The values in the following table, the effective electron mass and effective hole mass of 7 single layers, were obtained from LDA calculations in FLEUR. The calculations use crystal structures that had already been relaxed with another method, r2SCAN.

```
crystal  electron mass (mₑ)  hole mass (mₑ)
ZrS2                  0.502           0.249
CdI2                  0.467           0.781
MgBr2                 0.389           1.312
TiBr2                 1.101           1.717
AlSe                  0.454           2.440
GaSe                  0.143           2.675
InSe                  0.164           3.500
```

On the whole, the effective electron mass is smaller where the effective hole mass is larger, although the rule is not strict. TiBr2 and CdI2 provide a counterexample. The effective hole mass of TiBr2 is larger (1.717 mₑ against 0.781 mₑ), but the effective electron mass of TiBr2 is larger (1.101 mₑ against 0.467 mₑ).